### Computed values of formation energy and Poisson's ratio for crystals of space group I4/mmm

For 9 crystals of space group I4/mmm, the formation energy and Poisson's ratio were calculated with PBE, using the unnamed code, and the results are collected in the following table.

\begin{tabular}{lrr}
\hline
crystal & formation energy (eV/atom) & Poisson's ratio \\
\hline
WSi2 & -0.3397 & 0.163 \\
HfAl3 & -0.4019 & 0.191 \\
Sc4AlN5 & -1.6853 & 0.193 \\
MnSi2 & -0.3257 & 0.229 \\
BaMnBiAs & -0.6194 & 0.231 \\
Na2Li4MnCl8 & -1.6845 & 0.280 \\
Y2AlIn5 & -0.4002 & 0.297 \\
Al2Co & -0.4149 & 0.306 \\
Nb2S5 & -0.5280 & 0.358 \\
\hline
\end{tabular}

If the crystals are sorted by Poisson's ratio, the values of formation energy show no recognisable trend. With Poisson's ratio values of 0.191 and 0.193, HfAl3 and Sc4AlN5 are nearly matched, but the formation energy of HfAl3 (-0.4019 eV/atom) differs clearly from that of Sc4AlN5 (-1.6853 eV/atom). Of the crystals listed, MnSi2 has the highest formation energy (-0.3257 eV/atom), while Sc4AlN5 has the lowest formation energy (-1.6853 eV/atom).